Calculated elastic constant C44 and elastic constant C11 of crystals that contain lithium

Here we summarize PET-OMat-S calculations in UPET 0.3.1 of the elastic constant C44 and elastic constant C11 for 10 crystals that contain lithium. The column with the mean atomic mass needs no calculation, since it follows from the formula.

| crystal | mean atomic mass (u) | C44 (GPa) | C11 (GPa) |
|---|---|---|---|
| Li2AlPt (F-43m) | 59.0 | 57.49 | 109.4 |
| Li2AlPd (F-43m) | 36.8 | 44.98 | 86.2 |
| LiAlCo4Se8 (F-43m) | 64.4 | 34.26 | 95.1 |
| LiMn2NiSb2 (R3m) | 69.8 | 28.20 | 114.5 |
| Li3Fe3PdO8 (R-3m) | 28.2 | 25.38 | 253.9 |
| LiMg2 (P-3m1) | 18.5 | 13.95 | 49.9 |
| LiMgSb (P6_3mc) | 51.0 | 13.38 | 65.5 |
| Li6CoSn2 (P-62m) | 37.6 | 11.35 | 58.6 |
| NaLi6Sc (R-3m) | 13.7 | 4.98 | 25.4 |
| Li6LaSc (R-3m) | 28.2 | 1.84 | 27.3 |

Crystals with a higher elastic constant C11 mostly have a higher elastic constant C44 as well, though the trend is not strict. The trend does not hold for Li3Fe3PdO8 and Li2AlPd. With 253.9 GPa against 86.2 GPa, Li3Fe3PdO8 has the higher elastic constant C11, and still its elastic constant C44, at 25.38 GPa, is lower than that of Li2AlPd, at 44.98 GPa.